### Crystals of two elements: calculated band gap and refractive index at 589 nm

We compute the band gap and refractive index at 589 nm of 8 crystals of two elements with r2SCAN+D3(BJ), using VASP, and collect the results in the table below. We derive the mean atomic mass from each formula, independently of the calculations.

| crystal | structure | mean atomic mass (u) | band gap (eV) | refractive index at 589 nm |
|---|---|---|---|---|
| CO2 | Cmce | 14.67 | 7.2 | 1.552 |
| SiO2 | CdI2 type | 20.03 | 7.2 | 1.696 |
| Se2C | Cmce | 56.65 | 2.1 | 2.949 |
| AuCl3 | P2_1/c | 75.83 | 1.4 | 2.879 |
| SnS2 | P6_3/mmc | 60.94 | 0.5 | 3.479 |
| ZrS2 | P6_3/mmc | 51.78 | 0.3 | 3.054 |
| SiTe2 | CdI2 type | 94.43 | 0.0 | 3.490 |
| TiS2 | P6_3/mmc | 37.33 | 0.0 | 2.857 |

A higher refractive index at 589 nm mostly goes with a higher mean atomic mass in this set. The trend does not hold for ZrS2 and AuCl3. Although the refractive index at 589 nm of ZrS2 is higher (3.054 against 2.879), its mean atomic mass is lower (51.78 u against 75.83 u).